This table holds calculated values of the density, mean nearest-neighbour distance and formation energy for 13 crystals that contain molybdenum. The calculations were done in SIESTA 5.4.2 at the WC level.

| crystal | density (g/cm³) | mean nearest-neighbour distance (Å) | formation energy (eV/atom) |
|---|---|---|---|
| AgMo3 (Cu3Au type) | 10.566 | 2.80 | 0.398 |
| Al5Mo (R32) | 4.181 | 2.72 | -0.229 |
| ZrTi2MoSi4 (Pmmm) | 5.404 | 2.58 | -0.468 |
| NiMo (P2/m) | 9.887 | 2.57 | 0.064 |
| TiTaMoSi6 (P2) | 6.555 | 2.54 | -0.592 |
| CoCuMo6 (Pm-3) | 10.107 | 2.49 | 0.123 |
| Zr2MoN3 (P-3m1) | 7.876 | 2.23 | -1.593 |
| HfMo3N4 (P2/m) | 10.500 | 2.18 | -1.063 |
| ZrRuMo4N6 (P3m1) | 8.925 | 2.15 | -0.748 |
| HfMoN2 (P-6) | 10.897 | 2.06 | -1.479 |
| MoO2 (P4_2/mnm) | 6.509 | 1.96 | -2.054 |
| BaMoO4 (I4_1/a) | 5.036 | 1.94 | -2.751 |
| MoTeO6 (P4mm) | 4.611 | 1.87 | -1.092 |

AgMo3 has the largest mean nearest-neighbour distance of the table, 2.80 Å. At the other end is MoTeO6, with 1.87 Å. There is a general tendency for the mean nearest-neighbour distance to be larger in crystals whose formation energy is higher. Compare CoCuMo6 with ZrTi2MoSi4. Although the formation energy of CoCuMo6 (0.123 eV/atom) is higher than that of ZrTi2MoSi4 (-0.468 eV/atom), the mean nearest-neighbour distance of CoCuMo6 (2.49 Å) is smaller than that of ZrTi2MoSi4 (2.58 Å). ZrRuMo4N6 and Zr2MoN3 form a further exception. The formation energy of ZrRuMo4N6 is higher (-0.748 eV/atom against -1.593 eV/atom for Zr2MoN3), while the mean nearest-neighbour distance of ZrRuMo4N6 is smaller, with 2.15 Å against 2.23 Å.

A word of caution: such calculations say nothing about whether all of these crystals can be made, and some of them exist only on paper.